**Memo on substitution energy and distance to the site's neighbours of zirconium-doped crystals that contain oxygen**

For 12 zirconium-doped crystals that contain oxygen I calculated the substitution energy and distance to the site's neighbours with PBE in VASP. The results are in the table that follows.

```json
[
  {"crystal": "Al2O3", "crystal structure": "C2/m", "defect": "Zr-doped, cell of 30 atoms", "substitution energy (eV)": 2.326, "mean distance to neighbours (Å)": 2.05},
  {"crystal": "Y2TaNbO8", "crystal structure": "C2", "defect": "Zr-doped, cell of 24 atoms", "substitution energy (eV)": 2.172, "mean distance to neighbours (Å)": 2.26},
  {"crystal": "Li2TaNbO6", "crystal structure": "R-3", "defect": "Zr-doped, cell of 40 atoms", "substitution energy (eV)": 1.437, "mean distance to neighbours (Å)": 2.09},
  {"crystal": "Hf2SiGeO8", "crystal structure": "I-4", "defect": "Zr-doped, cell of 24 atoms", "substitution energy (eV)": 0.309, "mean distance to neighbours (Å)": 2.23},
  {"crystal": "HfO2", "crystal structure": "P4_2/nmc", "defect": "Zr-doped, cell of 24 atoms", "substitution energy (eV)": 0.280, "mean distance to neighbours (Å)": 2.08},
  {"crystal": "K2TaNbO6", "crystal structure": "R3m", "defect": "Zr-doped, cell of 40 atoms", "substitution energy (eV)": 0.242, "mean distance to neighbours (Å)": 2.10},
  {"crystal": "LiTiO2", "crystal structure": "I4_1/amd", "defect": "Zr-doped, cell of 32 atoms", "substitution energy (eV)": 0.056, "mean distance to neighbours (Å)": 2.12},
  {"crystal": "TaNbO5", "crystal structure": "Pm", "defect": "Zr-doped, cell of 28 atoms", "substitution energy (eV)": 0.039, "mean distance to neighbours (Å)": 2.10},
  {"crystal": "NaTiO2", "crystal structure": "R-3m", "defect": "Zr-doped, cell of 28 atoms", "substitution energy (eV)": -0.410, "mean distance to neighbours (Å)": 2.12},
  {"crystal": "Ba2SrTi3O9", "crystal structure": "Cm", "defect": "Zr-doped, cell of 30 atoms", "substitution energy (eV)": -0.737, "mean distance to neighbours (Å)": 2.05},
  {"crystal": "GaInO3", "crystal structure": "R32", "defect": "Zr-doped, cell of 40 atoms", "substitution energy (eV)": -4.203, "mean distance to neighbours (Å)": 2.14},
  {"crystal": "In2CdO4", "crystal structure": "spinel", "defect": "Zr-doped, cell of 28 atoms", "substitution energy (eV)": -4.434, "mean distance to neighbours (Å)": 2.14}
]
```

Knowing the distance to the site's neighbours of a crystal in this set tells me little about its substitution energy. I find the highest substitution energy for Zr-doped Al2O3, 2.326 eV, and the lowest substitution energy for Zr-doped In2CdO4, −4.434 eV. I treat the defects as neutral, with energies for exchanging atoms with the pure elements.